### Hydrogen interstitials in crystals that contain germanium: calculated defect formation energy and maximum gap near the Fermi level

The table below lists the defect formation energy and maximum gap near the Fermi level of 10 hydrogen interstitials in crystals that contain germanium, which I calculated with PBEsol in VASP 6.6.1.

```
crystal     crystal structure                            defect  defect formation energy (eV)  max. gap near the Fermi level (eV)
SiGe                       Cm  H interstitial, cell of 33 atoms                         1.318                               0.208
Ge3N4                    P31c  H interstitial, cell of 29 atoms                         1.391                               1.984
Ru4Si3Ge                   R3  H interstitial, cell of 33 atoms                         0.548                               0.220
Si4Ge5Sn                  I-4  H interstitial, cell of 41 atoms                         1.232                               0.459
SiGe3Sn2N8                 Pm  H interstitial, cell of 29 atoms                         0.896                               1.123
Si5GeN8                  R-3m  H interstitial, cell of 29 atoms                         2.921                               1.952
GeSiC2                   P3m1  H interstitial, cell of 37 atoms                         3.059                               1.762
Ga4GeO8                  C2/m  H interstitial, cell of 27 atoms                         1.121                               2.189
HfSiGeSnO8              I-4m2  H interstitial, cell of 25 atoms                         1.111                               2.126
SiGe4SnN8                  Pm  H interstitial, cell of 29 atoms                         0.962                               1.483
```

Of all entries, the H interstitial in Ga4GeO8 shows the largest maximum gap near the Fermi level (2.189 eV), while the H interstitial in SiGe shows the smallest maximum gap near the Fermi level (0.208 eV). Within this table, the defect formation energy does not follow the maximum gap near the Fermi level in either direction. The H interstitial in Ge3N4 and the H interstitial in Si5GeN8 have nearly the same maximum gap near the Fermi level (1.984 eV and 1.952 eV) but clearly different defect formation energies (1.391 eV and 2.921 eV). For the defects, which are neutral, the energies assume exchange of atoms with the pure elements.